The following table contains calculated values of the density, formation energy and mean nearest-neighbour distance for 8 crystals of three elements. The calculations were performed in UPET 0.3.1 with PET-OMat-S. The mean atomic mass is included for reference. It is determined by the formula, not by the calculations.

| crystal | structure | density (g/cm³) | formation energy (eV/atom) | mean nearest-neighbour distance (Å) | mean atomic mass (u) |
|---|---|---|---|---|---|
| BaHfN2 | P4/nmm | 7.82 | -1.40 | 2.25 | 86.0 |
| Ga2NiPt | P4/mmm | 11.77 | -0.40 | 2.59 | 98.3 |
| Fe2Ni2Mo | C2/m | 8.96 | 0.07 | 2.43 | 65.0 |
| Al3B5N8 | Cm | 3.35 | -1.00 | 1.64 | 15.4 |
| Mn6CuPt5 | Pmmm | 12.82 | -0.29 | 2.69 | 114.0 |
| CaLaAl8 | Cmmm | 3.08 | -0.28 | 2.76 | 39.5 |
| Ga3InP4 | P-4m2 | 4.19 | -0.36 | 2.42 | 56.0 |
| Zr5SiN8 | I-4 | 5.18 | -1.36 | 1.94 | 42.6 |

In general, crystals with a larger mean nearest-neighbour distance also have a higher formation energy, although the relation is not strict. This does not hold for BaHfN2 and Al3B5N8. The mean nearest-neighbour distance is 2.25 Å for BaHfN2 and 1.64 Å for Al3B5N8, whereas the formation energy is -1.40 eV/atom for BaHfN2 and -1.00 eV/atom for Al3B5N8, so that the formation energy of BaHfN2 is lower. The mean nearest-neighbour distance ranges from 1.64 Å for Al3B5N8 to 2.76 Å for CaLaAl8.